### Table of net spin moment per atom and density for crystals that contain sulfur

We calculate the net spin moment per atom and density of 8 crystals that contain sulfur with PBEsol in VASP, and the table below gives the results.

```
crystal       structure  net moment per atom (μB)  density (g/cm³)
Fe2Ni3S2           R-3m                     1.051            6.610
NaVS2              C2/m                     0.000            3.366
HfCrAgS4           P2/m                     0.428            5.741
VSn3Se2S6            C2                     0.081            4.553
Cr3Ag2TeSeS5         P3                     0.165            6.022
CuSO4              Cmcm                     0.167            4.033
Ho2SO2            P-3m1                     1.600            8.254
Nd2SO2            P-3m1                     1.200            6.685
```

Ho2SO2 has the largest net spin moment per atom in the table, 1.600 μB, and NaVS2 has the smallest net spin moment per atom, 0.000 μB. In most cases, a larger net spin moment per atom goes with a higher density.

HfCrAgS4 and Cr3Ag2TeSeS5 go against this tendency. The net spin moment per atom of HfCrAgS4 is larger (0.428 μB against 0.165 μB), yet its density is lower (5.741 g/cm³ against 6.022 g/cm³). Cr3Ag2TeSeS5 and CuSO4 have nearly the same net spin moment per atom (0.165 μB and 0.167 μB), but clearly different values of density: 6.022 g/cm³ and 4.033 g/cm³. For the remaining crystals the mean net spin moment per atom is 0.345 μB, while for the 3 that contain oxygen it is 0.989 μB.